Calculated effective hole mass, effective electron mass and minimum direct gap of crystals that contain silicon

I computed the effective hole mass, effective electron mass and minimum direct gap of 6 crystals that contain silicon at the mTASK level with VASP 6.6.1, and the table below summarizes the values. I took the geometries from a prior relaxation with HSE06. I derived the mean atomic mass from the chemical formula, not from the calculations.

| crystal | hole mass (mₑ) | electron mass (mₑ) | mean atomic mass (u) | minimum direct gap (eV) |
|---|---|---|---|---|
| Ag2SiTe3 (Cmc2_1) | 0.529 | 0.201 | 104.4 | 1.47 |
| Mg2SiSnAs4 (I-4) | 0.388 | 0.487 | 61.9 | 2.51 |
| CdCuAgSiTe4 (I-4) | 0.285 | 0.137 | 102.8 | 1.24 |
| Zn2SiO4 (Cmmm) | 0.810 | 0.299 | 31.8 | 3.60 |
| Cd2Si2AsP3 (C2) | 0.311 | 0.353 | 56.1 | 2.28 |
| CdSiP2 (I-42d) | 0.351 | 0.348 | 50.6 | 2.35 |

Zn2SiO4 has the largest effective hole mass in the table, at 0.810 mₑ, while the smallest effective hole mass, 0.285 mₑ, belongs to CdCuAgSiTe4. The minimum direct gap and the effective hole mass mostly rise together in this table: a larger minimum direct gap usually goes with a larger effective hole mass. This does not hold for CdSiP2 and Ag2SiTe3. Although the minimum direct gap of CdSiP2 is larger (2.35 eV compared with 1.47 eV), its effective hole mass of 0.351 mₑ is smaller than the 0.529 mₑ of Ag2SiTe3. Averaged over the 3 crystals that contain cadmium, the effective hole mass is 0.316 mₑ. For the remaining crystals, the mean is 0.576 mₑ.